Calculations with optB86b-vdW in VASP give the density of states near the Fermi level and maximum atomic spin moment of the 7 crystals that contain iron listed below. The structures used here come from an earlier relaxation with PBE. The mean atomic mass in the table follows from the formula alone and needs no calculation.

\begin{tabular}{lrrrr}
\hline
crystal & structure & DOS within 0.2 eV of the Fermi level (states/eV per atom) & max. spin moment of an atom (μB) & mean atomic mass (u) \\
\hline
VFeIrGe & F-43m & 0.8 & 1.650 & 92.9 \\
Fe3GeSn & R3m & 0.6 & 2.077 & 71.8 \\
VFeCoGe & F-43m & 0.5 & 1.040 & 59.6 \\
FeCo3 & Pmm2 & 1.1 & 2.426 & 58.2 \\
FeCoNi2 & Pmm2 & 0.8 & 2.773 & 58.0 \\
MgFeO2 & R-3m & 0.5 & 3.549 & 28.0 \\
FeBC & P6\_3mc & 0.5 & 2.458 & 26.2 \\
\hline
\end{tabular}

The largest maximum atomic spin moment belongs to MgFeO2 (3.549 μB), the smallest maximum atomic spin moment to VFeCoGe (1.040 μB). In general, the mean atomic mass is lower where the maximum atomic spin moment is larger, though not in every case. VFeIrGe and VFeCoGe go against the tendency. With 1.650 μB against 1.040 μB, the maximum atomic spin moment of VFeIrGe is larger, while its mean atomic mass, 92.9 u, is higher than that of VFeCoGe, 59.6 u. Among the 3 crystals that contain germanium, the mean maximum atomic spin moment is 1.589 μB. The other crystals give a mean of 2.801 μB.